# Calculated minimum direct gaps of crystals of four elements

In the table that follows, 9 crystals of four elements are listed together with their minimum direct gaps. These values were not measured but calculated, with LDA in SIESTA 5.4.2. The calculations started from structures that had already been relaxed with PBE. The mean atomic mass was derived from the formula of each crystal rather than from the calculations.

| crystal | structure | minimum direct gap (eV) | mean atomic mass (u) |
|---|---|---|---|
| KAlSiO4 | P6_3 | 4.388 | 22.59 |
| Cs2ScInF6 | Fm-3m | 4.282 | 53.96 |
| BaSrHf2O6 | P4/mmm | 3.737 | 67.79 |
| Sr2ZrHfO6 | I4/m | 3.721 | 54.09 |
| Y2ZrCdO6 | P2_1/c | 1.950 | 47.74 |
| Ca4AsPI2 | C2/m | 1.744 | 65.00 |
| InGaZnO4 | R3m | 1.155 | 44.85 |
| RbAgAu6S4 | Cm | 0.862 | 125.28 |
| MgCd2GeO4 | Amm2 | 0.475 | 48.22 |

Among the crystals of the table, KAlSiO4 had the largest minimum direct gap, at 4.388 eV, and MgCd2GeO4 the smallest, at 0.475 eV. The values of the minimum direct gap were scattered without a clear pattern when set against the mean atomic mass.

Not all of these crystals were necessarily possible to make. The calculations did not decide this, and some existed only on paper.